## Band gaps of crystals that contain oxygen

This table covers 10 crystals that contain oxygen. Their band gaps were calculated in VASP 6.6.1 at the HSE06 level. Prior to these calculations, each structure was relaxed using r2SCAN. Unlike the other columns, the mean atomic mass follows directly from the formula.

| crystal | band gap (eV) | mean atomic mass (u) |
|---|---|---|
| ZrTi3O8 (Immm) | 3.44 | 30.2 |
| GaAsO4 (P3_121) | 5.40 | 34.8 |
| CuScO2 (P6_3/mmc) | 3.70 | 35.1 |
| SrTiO3 (R-3) | 5.39 | 36.7 |
| BaSr2Zr3O9 (P4/mmm) | 4.77 | 48.7 |
| KLaSn2O6 (I-42m) | 3.37 | 51.1 |
| LiTa2AgO6 (R3) | 3.86 | 57.3 |
| CdO (CsCl type) | 0.00 | 64.2 |
| W2S5O (I4/mmm) | 0.00 | 68.0 |
| SrPbO2 (P4/mmm) | 0.81 | 81.7 |

On the whole, entries whose band gap is larger show a lower mean atomic mass. Compare SrTiO3 and ZrTi3O8: SrTiO3 has the larger band gap, 5.39 eV against 3.44 eV, yet its mean atomic mass of 36.7 u is higher than the 30.2 u found for ZrTi3O8.